### Calculated degree of spin polarisation near the Fermi level, density of states near the Fermi level and maximum atomic spin moment of crystals that contain vanadium

Calculations with PBE in Quantum ESPRESSO 7.5 gave the degree of spin polarisation near the Fermi level, density of states near the Fermi level and maximum atomic spin moment shown here. The table contains 7 crystals that contain vanadium. Before these calculations, all structures were relaxed with PBE+D3(BJ). The mean atomic mass is not a result of the calculations. It follows from the formula.

| crystal | degree of spin polarisation (%) | DOS within 0.2 eV of the Fermi level (states/eV per atom) | max. spin moment of an atom (μB) | mean atomic mass (u) |
|---|---|---|---|---|
| VSe2 (CdI2 type) | 1 | 0.5 | 0.622 | 70 |
| VSnS4 (P2/m) | 63 | 0.5 | 0.822 | 50 |
| VSnTe4 (P2/m) | 28 | 0.7 | 1.224 | 113 |
| VTeS (P-3m1) | 15 | 0.6 | 0.486 | 70 |
| VSeS (P-6m2) | 24 | 0.5 | 0.629 | 54 |
| VSn2Te3Se3 (P3m1) | 41 | 0.6 | 1.509 | 101 |
| Hf2VTe3Se3 (P3m1) | 48 | 0.4 | 1.337 | 114 |

In most cases, the crystal with the larger maximum atomic spin moment also has the higher degree of spin polarisation near the Fermi level. Some pairs break this pattern. VSn2Te3Se3 and VSnS4 go against this tendency. VSn2Te3Se3 has the larger maximum atomic spin moment of the two (1.509 μB against 0.822 μB). Yet its degree of spin polarisation near the Fermi level is lower (41 % against 63 %). Split the table by whether the crystals contain sulfur. The 3 that do have a mean maximum atomic spin moment of 0.646 μB. The others average 1.173 μB.